Here are 13 crystals of space group Cm that contain phosphorus, each with its density, mean nearest-neighbour distance and formation energy as calculated using PBEsol in VASP 6.6.1.

```
crystal       density (g/cm³)  mean nearest-neighbour distance (Å)  formation energy (eV/atom)
In4Sb3P                  5.53                               2.6904                      -0.063
Ga6SbAs3P2               5.05                               2.4084                      -0.284
Al2GaInSb2P2             4.42                               2.4975                      -0.173
Ga4In2AsP5               4.61                               2.3974                      -0.283
Al3B3PN5                 2.87                               1.6351                      -0.785
Al5GaP4N2                2.98                               2.0953                      -0.602
Li4AsP3Se8               4.32                               2.3966                      -0.516
Al4In2As5P               4.27                               2.4595                      -0.351
In2B5Sb5P2               6.05                               2.1988                       0.340
Al3Ga2InPN5              4.65                               1.9728                      -0.645
GaIn2As2P                5.25                               2.4571                      -0.234
Al2GaInAs2P2             4.11                               2.4267                      -0.357
Al2In6SbAsP6             4.61                               2.4628                      -0.242
```

A higher density tends to go with a higher formation energy in this table. The comparison of Ga6SbAs3P2 with Al2GaInSb2P2 goes against the trend. With 5.05 g/cm³ to 4.42 g/cm³, Ga6SbAs3P2 has the higher density, but with -0.284 eV/atom to -0.173 eV/atom, its formation energy is the lower of the two.

In2B5Sb5P2 has the highest density in the table, 6.05 g/cm³, and Al3B3PN5 the lowest density, 2.87 g/cm³. Those 3 crystals that contain nitrogen come out at 3.50 g/cm³ for the mean density, and the remaining crystals at 4.82 g/cm³.